Listed here are the ionisation energy, band gap and electron affinity of 8 films with (10-10) faces. Each value was computed with LDA in CP2K. The geometries come from an earlier relaxation with PBE.

```
crystal	crystal structure	film	ionisation energy (eV)	band gap (eV)	electron affinity (eV)
Sc2InN3(10-10)	P-3m1	11.2 Å	4.1	0.362	3.77
Si(10-10)	P6_3/mmc	10.0 Å, H-capped	4.5	0.821	3.72
PbS(10-10)	P6_3mc	3.6 Å	4.6	0.767	3.88
TiSiC2(10-10)	P6_3mc	14.0 Å	5.0	0.452	4.57
Zn3Si2GeN6(10-10)	P31m	14.0 Å	5.4	0.513	4.86
BP(10-10)	wurtzite	8.3 Å	5.4	0.732	4.67
ScInO3(10-10)	P6_3/mmc	9.0 Å	6.0	1.285	4.74
ZnO(10-10)	wurtzite	11.4 Å	6.2	0.884	5.35
```

ZnO(10-10) has the highest ionisation energy in the table, 6.2 eV. Sc2InN3(10-10) has the lowest ionisation energy, 4.1 eV. The ionisation energy and the electron affinity tend to go together. A higher ionisation energy usually comes with a larger electron affinity. One exception is Si(10-10) against Sc2InN3(10-10). Si(10-10) has the higher ionisation energy (4.5 eV against 4.1 eV), but its electron affinity is smaller: 3.72 eV against 3.77 eV.